Densities of states near the Fermi level of crystals of space group C2/m

This table holds calculated densities of states near the Fermi level for 14 crystals of space group C2/m. The method is r2SCAN, and the program is the unnamed code. All structures were first relaxed with PBEsol. The calculations here then started from them. Unlike the other columns, the mean atomic mass is taken from the formula alone.

<table>
<tr><th>crystal</th><th>DOS within 0.2 eV of the Fermi level (states/eV per atom)</th><th>mean atomic mass (u)</th></tr>
<tr><td>ZrHf4C5</td><td>0.123</td><td>86.52</td></tr>
<tr><td>AlInIr4B4</td><td>0.150</td><td>95.39</td></tr>
<tr><td>Hf2TiNbC4</td><td>0.207</td><td>68.22</td></tr>
<tr><td>Zr4CN3</td><td>0.263</td><td>52.37</td></tr>
<tr><td>In5Ag2</td><td>0.368</td><td>112.83</td></tr>
<tr><td>TaV2MoC4</td><td>0.429</td><td>53.35</td></tr>
<tr><td>Ti3CrN4</td><td>0.433</td><td>31.45</td></tr>
<tr><td>FeNi</td><td>0.747</td><td>57.27</td></tr>
<tr><td>Mn2Fe2Co</td><td>0.855</td><td>56.10</td></tr>
<tr><td>CoPt2Rh</td><td>0.923</td><td>138.00</td></tr>
<tr><td>CoNi2Rh</td><td>0.938</td><td>69.81</td></tr>
<tr><td>CoPd2Rh</td><td>0.945</td><td>93.67</td></tr>
<tr><td>Ta6Mo</td><td>1.040</td><td>168.81</td></tr>
<tr><td>Ni5Pd</td><td>1.212</td><td>66.65</td></tr>
</table>

The density of states near the Fermi level ranges from 0.123 states/eV per atom for ZrHf4C5 up to 1.212 states/eV per atom for Ni5Pd. Between the density of states near the Fermi level and the mean atomic mass there is no clear pattern here.